# Band gap and mean nearest-neighbour distance computed for crystals that contain sulfur

For 10 crystals that contain sulfur we compute the band gap and mean nearest-neighbour distance with RPBE, using VASP 6.6.1, and collect the results in the table below. Unlike the other columns, the mean atomic mass requires no calculation, since the formula determines it.

```
crystal	structure	band gap (eV)	mean atomic mass (u)	mean nearest-neighbour distance (Å)
Sc2SO2	I4/mmm	1.757	31	2.2924
Al2SeS	Pmn2_1	1.708	41	2.3715
KYS2	R-3m	2.533	48	2.9161
RbYS2	R-3m	2.525	60	2.9551
HfWS8	P422	0.000	62	2.2788
YAgS2	R-3m	2.181	65	2.8012
Cs2TaVS6	Fm-3m	0.000	69	2.6473
YTlS2	R-3m	1.644	89	2.9226
Sn2TeS	P4/mmm	0.000	99	3.1095
Pb7Se3S4	R3m	0.656	130	3.0723
```

Sn2TeS shows the largest mean nearest-neighbour distance in the table (3.1095 Å), while HfWS8 shows the smallest (2.2788 Å). The table shows a general tendency for the mean nearest-neighbour distance to rise as the mean atomic mass rises. Cs2TaVS6 and RbYS2 depart from the trend. With a mean atomic mass of 69 u, Cs2TaVS6 exceeds RbYS2 (60 u), yet the mean nearest-neighbour distance of Cs2TaVS6, 2.6473 Å, is smaller than that of RbYS2, 2.9551 Å.

As a rule, RPBE yields band gaps that are smaller than measured.